The table below lists the surface energy and mean nearest-neighbour distance of 15 films that contain gallium, all calculated with PBEsol in the unnamed code.

```json
[
  {"crystal": "MgGa2SiN4(100)", "crystal structure": "I-42m", "film": "6.8 Å", "surface energy (J/m²)": 3.306, "mean nearest-neighbour distance (Å)": 1.81},
  {"crystal": "GaCuO2(10-10)", "crystal structure": "R-3m", "film": "4.3 Å", "surface energy (J/m²)": 1.834, "mean nearest-neighbour distance (Å)": 1.83},
  {"crystal": "GaAlN2(100)", "crystal structure": "P-4m2", "film": "7.9 Å", "surface energy (J/m²)": 2.184, "mean nearest-neighbour distance (Å)": 1.87},
  {"crystal": "ScZnGaO4(11-20)", "crystal structure": "R3m", "film": "4.9 Å", "surface energy (J/m²)": 1.290, "mean nearest-neighbour distance (Å)": 1.91},
  {"crystal": "GaInN2(010)", "crystal structure": "Cm", "film": "6.7 Å", "surface energy (J/m²)": 1.496, "mean nearest-neighbour distance (Å)": 1.94},
  {"crystal": "Sc2GaInN4(010)", "crystal structure": "P2_1/m", "film": "4.7 Å", "surface energy (J/m²)": 2.274, "mean nearest-neighbour distance (Å)": 1.99},
  {"crystal": "Ti2GaC(10-10)", "crystal structure": "P6_3/mmc", "film": "10.5 Å", "surface energy (J/m²)": 2.826, "mean nearest-neighbour distance (Å)": 2.23},
  {"crystal": "GaAs(11-20)", "crystal structure": "wurtzite", "film": "4.0 Å", "surface energy (J/m²)": 0.529, "mean nearest-neighbour distance (Å)": 2.39},
  {"crystal": "GaInAs2(11-20)", "crystal structure": "R3m", "film": "4.2 Å", "surface energy (J/m²)": 0.471, "mean nearest-neighbour distance (Å)": 2.45},
  {"crystal": "AlGa2SbAs2(11-20)", "crystal structure": "P3m1", "film": "6.2 Å", "surface energy (J/m²)": 0.669, "mean nearest-neighbour distance (Å)": 2.48},
  {"crystal": "GaInSbAs(11-20)", "crystal structure": "P3m1", "film": "6.4 Å", "surface energy (J/m²)": 0.501, "mean nearest-neighbour distance (Å)": 2.53},
  {"crystal": "CaGa2(10-10)", "crystal structure": "P6_3/mmc", "film": "3.8 Å", "surface energy (J/m²)": 1.117, "mean nearest-neighbour distance (Å)": 2.65},
  {"crystal": "Al2Ga3InSb6(10-10)", "crystal structure": "P31m", "film": "13.1 Å", "surface energy (J/m²)": 0.511, "mean nearest-neighbour distance (Å)": 2.65},
  {"crystal": "Al3Ga2Sb5(100)", "crystal structure": "C2", "film": "14.6 Å", "surface energy (J/m²)": 0.828, "mean nearest-neighbour distance (Å)": 2.67},
  {"crystal": "GaInSb2(11-20)", "crystal structure": "P3m1", "film": "8.9 Å", "surface energy (J/m²)": 0.391, "mean nearest-neighbour distance (Å)": 2.68}
]
```

On the whole, crystals with a higher surface energy have a smaller mean nearest-neighbour distance, though the trend is not strict. Comparing Al3Ga2Sb5(100) and GaInAs2(11-20) shows an exception. The surface energy is higher for Al3Ga2Sb5(100) (0.828 J/m²) than for GaInAs2(11-20) (0.471 J/m²). The mean nearest-neighbour distance, however, is larger for Al3Ga2Sb5(100) (2.67 Å) than for GaInAs2(11-20) (2.45 Å). MgGa2SiN4(100) has the highest surface energy in the table, at 3.306 J/m², while GaInSb2(11-20) has the lowest surface energy, at 0.391 J/m².